Table of calculated band gap and reflectance at 589 nm for crystals that contain hydrogen

The band gap and reflectance at 589 nm reported here for 8 crystals that contain hydrogen are calculated values. They were obtained with GPAW 26.7.0, using PBEsol.

```
crystal              band gap (eV)  reflectance at 589 nm (%)
Ca4H3F5 (P-43m)                4.7                       7.00
CaHF (half-Heusler)            4.5                       7.83
NaHS (Pmc2_1)                  3.0                       8.07
K3NaH4S4 (P1)                  3.0                       6.83
KNa3H4S4 (P1)                  3.0                       7.72
CaHF (P4/nmm)                  2.4                       8.72
Ca4H7F (P-43m)                 0.9                      12.37
CaH2 (fluorite)                0.0                      14.12
```

The band gaps and reflectances at 589 nm in the table are broadly anticorrelated: crystals with a larger band gap mostly show a lower reflectance at 589 nm. An exception to this trend is CaHF (half-Heusler): its band gap is larger than that of K3NaH4S4 (4.5 eV vs 3.0 eV), yet its reflectance at 589 nm is higher (7.83 % vs 6.83 %). When the crystals are divided according to whether they contain calcium, the mean reflectance at 589 nm is 10.01 % for the 5 that do and 7.54 % for those that do not.